Mean nearest-neighbour distance and net spin moment per atom for a set of crystals of four elements

Using SIESTA with PBE, I obtained mean nearest-neighbour distance and net spin moment per atom for 8 crystals of four elements. These are listed in the table. The column with the mean atomic mass comes from the formulas, not from the calculations.

| crystal | structure | mean atomic mass (u) | mean nearest-neighbour distance (Å) | net moment per atom (μB) |
|---|---|---|---|---|
| Sr2TiRuO6 | I4/m | 42.0 | 2.11 | 0.196 |
| TaRuPb2O6 | P4/mmm | 79.2 | 2.14 | 0.104 |
| ZnFeCoSi | F-43m | 52.1 | 2.51 | 0.944 |
| LiNiPO4 | R-3 | 22.9 | 1.67 | 0.000 |
| Mn2Ni4PdPt | Pmmm | 80.8 | 2.61 | 1.250 |
| FeNiPtMo | P4mm | 101.4 | 2.61 | 0.859 |
| Co2Ni4PdPt | Pmmm | 81.8 | 2.57 | 0.917 |
| Mg2VBiN4 | I-4m2 | 45.6 | 2.17 | 0.114 |

As a rule, the mean atomic mass is higher where the mean nearest-neighbour distance is larger, though not in every case. An exception is ZnFeCoSi: its mean nearest-neighbour distance (2.51 Å) is larger than that of TaRuPb2O6 (2.14 Å), yet its mean atomic mass (52.1 u) is lower than that of TaRuPb2O6 (79.2 u). Although the mean nearest-neighbour distance of Sr2TiRuO6 (2.11 Å) is close to that of TaRuPb2O6 (2.14 Å), their mean atomic masses differ clearly, at 42.0 u and 79.2 u.